Below are 6 films that contain sulfur with their electron affinity and minimum direct gap. All values come from r2SCAN+D4 calculations run in the unnamed code. The geometries used here were relaxed with r2SCAN in a separate step.

\begin{tabular}{lrrrr}
\hline
crystal & crystal structure & film & electron affinity (eV) & minimum direct gap (eV) \\
\hline
Zn2BeSe2S(11-20) & P3m1 & 3.8 Å & 2.813 & 3.622 \\
MgZn4S5(100) & Imm2 & 7.6 Å & 3.203 & 3.196 \\
Be4CdSe2S3(11-20) & R3m & 5.4 Å & 3.490 & 2.895 \\
ZnCd2S3(100) & C2 & 6.0 Å & 3.867 & 2.353 \\
MgS2(11-20) & R-3m & 15.9 Å & 3.929 & 1.541 \\
Cd3SeS2(11-20) & P-3m1 & 7.7 Å & 4.736 & 0.615 \\
\hline
\end{tabular}

The largest minimum direct gap in the table belongs to Zn2BeSe2S(11-20) (3.622 eV), the smallest to Cd3SeS2(11-20) (0.615 eV). Sorting the table by minimum direct gap turns the order by electron affinity exactly around.